Listed below are 11 films that contain tin with their density of states near the Fermi level and work function, all calculated in SIESTA 5.4.2 with LDA. Before these calculations, the structures had been relaxed with PBEsol.

```json
[
  {"crystal": "K2Sn2TeC(11-20)", "crystal structure": "P3m1", "film": "5.7 Å", "DOS within 0.2 eV of the Fermi level (states/eV per atom)": 0.2, "work function (eV)": 1.89},
  {"crystal": "LiMgSn(110)", "crystal structure": "half-Heusler", "film": "6.7 Å", "DOS within 0.2 eV of the Fermi level (states/eV per atom)": 0.6, "work function (eV)": 3.25},
  {"crystal": "BaGa4Sn(11-20)", "crystal structure": "P3m1", "film": "9.5 Å", "DOS within 0.2 eV of the Fermi level (states/eV per atom)": 0.4, "work function (eV)": 3.32},
  {"crystal": "ScVSn2(100)", "crystal structure": "Pmn2_1", "film": "6.4 Å", "DOS within 0.2 eV of the Fermi level (states/eV per atom)": 0.7, "work function (eV)": 3.69},
  {"crystal": "Ni3Sn2Bi2(110)", "crystal structure": "C2/m", "film": "3.9 Å", "DOS within 0.2 eV of the Fermi level (states/eV per atom)": 0.7, "work function (eV)": 4.20},
  {"crystal": "TiFe2Sn(110)", "crystal structure": "Heusler", "film": "8.4 Å", "DOS within 0.2 eV of the Fermi level (states/eV per atom)": 1.0, "work function (eV)": 4.33},
  {"crystal": "IrSn2(111)", "crystal structure": "fluorite", "film": "11.0 Å", "DOS within 0.2 eV of the Fermi level (states/eV per atom)": 0.6, "work function (eV)": 4.53},
  {"crystal": "Mn3Sn(0001)", "crystal structure": "P6_3/mmc", "film": "6.4 Å", "DOS within 0.2 eV of the Fermi level (states/eV per atom)": 1.6, "work function (eV)": 4.55},
  {"crystal": "MnRh2Sn(110)", "crystal structure": "Heusler", "film": "6.6 Å", "DOS within 0.2 eV of the Fermi level (states/eV per atom)": 0.7, "work function (eV)": 4.63},
  {"crystal": "Mn5Al3Co10Sn2(110)", "crystal structure": "–", "film": "10 Å, Sn at the surface", "DOS within 0.2 eV of the Fermi level (states/eV per atom)": 0.9, "work function (eV)": 4.64},
  {"crystal": "Ni3Sn(0001)", "crystal structure": "P6_3/mmc", "film": "4.2 Å", "DOS within 0.2 eV of the Fermi level (states/eV per atom)": 1.4, "work function (eV)": 4.82}
]
```

- The work function ranges from 1.89 eV for K2Sn2TeC(11-20) to 4.82 eV for Ni3Sn(0001).
- The density of states near the Fermi level and the work function mostly rise together across the table.
- TiFe2Sn(110) has a higher density of states near the Fermi level than MnRh2Sn(110) (1.0 states/eV per atom against 0.7 states/eV per atom). Its work function, at 4.33 eV, is nevertheless smaller than the 4.63 eV of MnRh2Sn(110).
- Likewise, ScVSn2(100) does not follow the tendency relative to IrSn2(111). Its density of states near the Fermi level is higher (0.7 states/eV per atom against 0.6 states/eV per atom), and its work function is nevertheless smaller (3.69 eV against 4.53 eV).
- For the 3 crystals that contain manganese, the mean work function comes to 4.61 eV. For the others it comes to 3.75 eV.